Effective electron mass and volume per atom of crystals of three elements

This table covers 13 crystals of three elements. Its columns give the effective electron mass and volume per atom. The numbers come from LDA calculations run in CP2K.

```
crystal            electron mass (mₑ)  volume per atom (Å³)
Ga3AsP2 (Cm)                    0.158                 20.50
NaAgCl2 (P-3m1)                 0.367                 20.14
Mg4OF6 (P4_2/nmc)               0.464                 10.13
MgSiO3 (Pnma)                   0.440                  8.04
Y3GaN4 (P-43m)                  0.267                 15.72
MgSnO3 (R-3)                    0.285                 11.05
YSbO4 (I4_1/amd)                0.391                 14.17
Si14GeSn (P-4m2)                0.265                 20.39
AlInP2 (R3m)                    0.314                 22.34
Ag4I3Cl (P3m1)                  0.196                 27.93
GaAlAs2 (Cm)                    0.082                 22.27
Ga8Se7S (Pm)                    0.118                 23.31
MgZn2Se3 (P3m1)                 0.106                 23.10
```

Let us start with the volume per atom. Ag4I3Cl has the largest volume per atom in the table, at 27.93 Å³. MgSiO3 has the smallest, at 8.04 Å³. Now compare the effective electron mass with the volume per atom. Crystals with a larger effective electron mass mostly have a smaller volume per atom. This is a tendency, not a strict rule. Be careful with this trend. For Ag4I3Cl, the effective electron mass is 0.196 mₑ and the volume per atom is 27.93 Å³. For GaAlAs2, the effective electron mass is 0.082 mₑ and the volume per atom is 22.27 Å³. Here the larger effective electron mass comes with a volume per atom that is larger.